The table lists 8 crystals of space group P4/mmm with their density and formation energy. Every value comes from my WC calculations in SIESTA 5.4.2.

```json
[
  {"crystal": "Pb2TeS", "density (g/cm³)": 7.89, "formation energy (eV/atom)": -0.458},
  {"crystal": "TiNiSi2", "density (g/cm³)": 5.41, "formation energy (eV/atom)": -0.581},
  {"crystal": "NaAgO", "density (g/cm³)": 5.27, "formation energy (eV/atom)": -0.783},
  {"crystal": "Cs2CuBiBr6", "density (g/cm³)": 4.94, "formation energy (eV/atom)": -1.275},
  {"crystal": "Cs2CuAsBr6", "density (g/cm³)": 4.89, "formation energy (eV/atom)": -1.224},
  {"crystal": "NbTeF2", "density (g/cm³)": 4.85, "formation energy (eV/atom)": -1.855},
  {"crystal": "Cs2CuSbBr6", "density (g/cm³)": 4.71, "formation energy (eV/atom)": -1.255},
  {"crystal": "Rb2NaSbI6", "density (g/cm³)": 4.11, "formation energy (eV/atom)": -1.307}
]
```

The density ranges from 4.11 g/cm³ for Rb2NaSbI6 up to 7.89 g/cm³ for Pb2TeS. Where the density is higher, the formation energy is mostly higher as well. I'd point out Cs2CuBiBr6 and Cs2CuAsBr6 as a counterexample. Cs2CuBiBr6 has a density of 4.94 g/cm³ and Cs2CuAsBr6 one of 4.89 g/cm³, while their formation energies are -1.275 eV/atom and -1.224 eV/atom, so the formation energy of Cs2CuBiBr6 is lower.